Computed minimum direct gaps for a set of crystals that contain strontium

The table below lists the minimum direct gaps of 9 crystals that contain strontium, calculated with LDA+U in VASP. The calculations were performed on structures that had been relaxed with PBEsol beforehand. The mean atomic mass requires no calculation of the kind reported here, since it is fixed by the chemical formula.

| crystal | structure | mean atomic mass (u) | minimum direct gap (eV) |
|---|---|---|---|
| Sr2ZnMoO6 | Fm-3m | 43.3 | 2.55 |
| SrCaHfTiO6 | Pmm2 | 45.0 | 3.14 |
| Sr2MgMoO6 | Fm-3m | 39.1 | 2.39 |
| SrMoTeO6 | P312 | 45.2 | 1.58 |
| BaSrHf2O6 | Fm-3m | 67.8 | 3.54 |
| BaSrZr2O6 | Fm-3m | 50.3 | 3.19 |
| Sr2TiO4 | I4/mmm | 41.0 | 2.68 |
| SrHfTiPbO6 | Pmm2 | 61.7 | 3.12 |
| BaSrHfTiO6 | Pmm2 | 54.7 | 2.80 |

Of all entries, BaSrHf2O6 has the largest minimum direct gap and SrMoTeO6 the smallest minimum direct gap, at 3.54 eV and 1.58 eV respectively. On the whole, a higher mean atomic mass is accompanied by a larger minimum direct gap. SrMoTeO6 and Sr2TiO4 go against this tendency. SrMoTeO6 has the higher mean atomic mass of the two (45.2 u against 41.0 u). Yet its minimum direct gap is smaller: 1.58 eV against 2.68 eV. A comparison of SrCaHfTiO6 and SrMoTeO6 shows that a nearly equal mean atomic mass (45.0 u, 45.2 u) can go with a clearly different minimum direct gap (3.14 eV, 1.58 eV). Crystals that contain molybdenum, 3 in number, show a mean minimum direct gap of 2.17 eV, while the others show 3.08 eV.